Crystals that contain chlorine: calculated volume per atom and net spin moment per atom

The volume per atom and net spin moment per atom given here for 9 crystals that contain chlorine are results of PBEsol calculations run in VASP.

```
crystal	volume per atom (Å³)	net moment per atom (μB)
GdCl3 (P6_3/m)	23.5	1.8
EuZrCl2O2 (P4mm)	16.7	1.1
CsMnCl3 (R-3m)	26.9	1.0
Cs2GdAgCl6 (Fm-3m)	29.9	0.7
FeH4Cl2O2 (C2/m)	11.8	0.4
CsCuCl3 (P6_3/mmc)	25.5	0.2
Ce3TaCl3O6 (P6_3/m)	14.9	0.2
CaTiCl5 (C2/c)	25.8	0.1
LaCeCl6 (P-6)	25.4	0.1
```

Sorting by the volume per atom gives no clear order in the net spin moment per atom.

The calculations say nothing about whether each crystal can actually be made. Several of them are hypothetical.